**Computed ionisation energy, band gap and electron affinity for a set of sheets that contain tungsten**

Below are 8 sheets that contain tungsten with their ionisation energy, band gap and electron affinity. All values were calculated with PBE0@PBE using GPAW 26.7.0. The geometries come from a prior relaxation with PBE+D3(BJ).

```
crystal,form,ionisation energy (eV),band gap (eV),electron affinity (eV)
WMoS4,single layer,6.38,3.025,3.4
W2SeS3,2 layers,6.07,2.539,3.5
WSeS,single layer,5.92,3.002,2.9
WS2,3 layers,5.71,2.290,3.4
WSe2,2 layers,5.52,2.405,3.1
WMoSe4,4 layers,5.41,2.034,3.4
W2Se3S,2 layers,5.29,2.329,3.0
WMoTe4,single layer,5.25,2.315,2.9
```

Crystals with a larger band gap mostly have a higher ionisation energy as well. W2Se3S and WS2 do not fit. The band gap is larger for W2Se3S (2.329 eV against 2.290 eV), while the ionisation energy of W2Se3S is lower (5.29 eV against 5.71 eV). Mean band gap: 2.637 eV for the 5 crystals that contain sulfur, 2.251 eV for the rest. Of all entries, WMoS4 has the largest band gap, at 3.025 eV, and WMoSe4 the smallest, at 2.034 eV.